Log entry: band gap, longitudinal speed of sound and shear modulus of crystals that contain oxygen

This entry collects 9 crystals that contain oxygen. For each one I list the band gap, longitudinal speed of sound and shear modulus, calculated in Quantum ESPRESSO at the WC level.

```json
[
  {"crystal": "SrTiO3", "structure": "cubic perovskite", "band gap (eV)": 1.85, "longitudinal speed of sound (km/s)": 8.152, "shear modulus (GPa)": 117},
  {"crystal": "TiGeO3", "structure": "cubic perovskite", "band gap (eV)": 2.00, "longitudinal speed of sound (km/s)": 8.006, "shear modulus (GPa)": 89},
  {"crystal": "SrZrO3", "structure": "cubic perovskite", "band gap (eV)": 3.30, "longitudinal speed of sound (km/s)": 7.369, "shear modulus (GPa)": 94},
  {"crystal": "SrSnO3", "structure": "cubic perovskite", "band gap (eV)": 1.26, "longitudinal speed of sound (km/s)": 6.689, "shear modulus (GPa)": 94},
  {"crystal": "SrHfO3", "structure": "cubic perovskite", "band gap (eV)": 3.77, "longitudinal speed of sound (km/s)": 6.417, "shear modulus (GPa)": 103},
  {"crystal": "RbAlO2", "structure": "Fd-3m", "band gap (eV)": 3.36, "longitudinal speed of sound (km/s)": 6.375, "shear modulus (GPa)": 41},
  {"crystal": "CsAlO2", "structure": "Fd-3m", "band gap (eV)": 4.37, "longitudinal speed of sound (km/s)": 5.799, "shear modulus (GPa)": 46},
  {"crystal": "SiO2", "structure": "P3_121", "band gap (eV)": 5.74, "longitudinal speed of sound (km/s)": 5.604, "shear modulus (GPa)": 39},
  {"crystal": "Au2O", "structure": "Pn-3m", "band gap (eV)": 0.00, "longitudinal speed of sound (km/s)": 3.049, "shear modulus (GPa)": 2}
]
```

I see a tendency for the longitudinal speed of sound to be higher where the shear modulus is higher. One exception is SrHfO3: its shear modulus is higher than that of TiGeO3 (103 GPa against 89 GPa), yet its longitudinal speed of sound is lower (6.417 km/s against 8.006 km/s).